We consider 12 point defects in crystals that contain tungsten. For each of them, change in volume per atom and distance to the site's neighbours were calculated with EAM, using LAMMPS.

```
crystal   crystal structure                                                                 defect  change in volume (%)  mean distance to neighbours (Å)
TaCo6W                P-6m2                    5.56% Ni, +0.75% biaxial strain in the (0001) plane                -0.047                           2.5532
W                       bcc                                                               6.25% Co                -0.944                           2.7059
WMo3                   Immm                                                               16.7% Ta                 1.514                           2.7444
W5Mo                   Cmmm                                                                 10% Ta                 0.904                           2.7530
TaWMo2                 P2/m                                                               12.5% Ti                 0.228                           2.7703
TaW3Mo2                  Cm                                                               16.7% Zr                 0.433                           2.7786
Ta2W2Mo                 R3m                                             Ti-doped, cell of 35 atoms                 0.306                           2.7938
Ta5W4Mo              P4/mmm                                             Zr-doped, cell of 40 atoms                 0.481                           2.8327
TiCu4W                F-43m                                                               12.5% Ta                 0.091                           2.8628
TaAl5CuW             P4/mmm                                             Ag-doped, cell of 32 atoms                 2.321                           2.9123
Ta3WMo3                 R3m  Ti-doped, −2.25% biaxial strain in the (0001) plane, cell of 28 atoms                -0.061                           2.9435
TaWMo                  I4mm                                             Zr-doped, cell of 27 atoms                 0.587                           2.9825
```

For Zr-doped TaWMo the distance to the site's neighbours is 2.9825 Å, the largest value in the table. For TaCo6W with 5.56% Ni it is 2.5532 Å, the smallest value. Now we compare the distance to the site's neighbours with the change in volume per atom. In this table, no clear relation between them can be seen.